### Entropy at 298 K and maximum zone-centre phonon frequency without LO shift of crystals of two elements

This table covers 10 crystals of two elements. Its columns give the entropy at 298 K and maximum zone-centre phonon frequency without LO shift. The numbers come from r2SCAN calculations run in VASP.

| crystal | structure | entropy at 298 K (J/(K·mol of atoms)) | max. phonon at Γ, no LO shift (cm⁻¹) |
|---|---|---|---|
| MgTe | R3m | 37.4 | 271.86 |
| GaP | wurtzite | 25.6 | 375.36 |
| Ga2Ru | Fddd | 30.4 | 294.02 |
| FeSi | CsCl type | 18.4 | 340.01 |
| Si7Sn | Amm2 | 21.6 | 494.82 |
| MgS | R3m | 24.5 | 380.18 |
| TiN | P6_3/mmc | 14.8 | 638.60 |
| Al2Ru | Fddd | 21.4 | 477.12 |
| In2Ru | Fddd | 38.0 | 225.00 |
| WMo | Cmmm | 30.5 | 250.77 |

- There is a tendency in the table. Crystals with a higher maximum zone-centre phonon frequency without LO shift generally show a lower entropy at 298 K. It holds for most crystals, but not necessarily for all.
- Take Si7Sn and FeSi as a counterexample. Their maximum zone-centre phonon frequency without LO shift values are 494.82 cm⁻¹ and 340.01 cm⁻¹. Their entropy at 298 K values are 21.6 J/(K·mol of atoms) and 18.4 J/(K·mol of atoms). So Si7Sn has the higher maximum zone-centre phonon frequency without LO shift, but its entropy at 298 K is higher.
- Let us start with the entropy at 298 K. In2Ru has the highest entropy at 298 K in the table, at 38.0 J/(K·mol of atoms). TiN has the lowest, at 14.8 J/(K·mol of atoms).